Calculated effective hole mass and band gap of crystals that contain sodium

This table gathers calculated values of effective hole mass and band gap for 6 crystals that contain sodium. The calculations used PBE and were run in GPAW. The crystal structures were relaxed beforehand with PBEsol.

| crystal | hole mass (mₑ) | band gap (eV) |
|---|---|---|
| NaBiTe2 (R3m) | 0.3 | 0.9 |
| NaSi (C2/c) | 0.6 | 1.1 |
| CsNaPb2Cl6 (P4/mmm) | 0.2 | 1.9 |
| Na2NbSbO6 (R-3) | 2.6 | 2.7 |
| NaLi3H8N4 (C2) | 2.9 | 2.7 |
| NaLiNb2O6 (R3) | 2.7 | 3.2 |

Among these crystals, NaLiNb2O6 has the largest band gap (3.2 eV) and NaBiTe2 the smallest (0.9 eV). The band gap and the effective hole mass broadly rise together: where the band gap is larger, the effective hole mass is mostly larger. CsNaPb2Cl6 and NaBiTe2 go against this trend: CsNaPb2Cl6 has the larger band gap of the two (1.9 eV against 0.9 eV), yet its effective hole mass is smaller (0.2 mₑ against 0.3 mₑ).